The maximum instantaneous d-shell moment and maximum lasting d-shell moment of 9 crystals that contain nitrogen are given below. These values come from calculations with PBEsol+DMFT in w2dynamics 1.1.5 on the bands of Quantum ESPRESSO 7.5. The geometries used here come from an earlier relaxation with r2SCAN. The calculations assume a paramagnet at 600 K.

```
crystal      structure  max. instantaneous moment of a d shell (μB)  max. lasting moment of a d shell (μB)
Mn2N             P-31m                                        3.097                                  2.626
Mo2N             P-31m                                        1.758                                  0.086
TaMoN2            Pmma                                        1.688                                  0.133
VN             WC type                                        1.666                                  0.037
CoN        zinc blende                                        1.641                                  0.282
HfTi2NbN4       P4/mmm                                        1.596                                  0.098
NbN             I4_1md                                        1.572                                  0.000
In2Co6CN         Fm-3m                                        1.492                                  0.500
TiN            WC type                                        1.432                                  0.224
```

Now we compare the maximum instantaneous d-shell moment with the maximum lasting d-shell moment. In this table, no clear relation between them can be seen. For Mn2N the maximum instantaneous d-shell moment is 3.097 μB, the largest value in the table. For TiN it is 1.432 μB, the smallest value.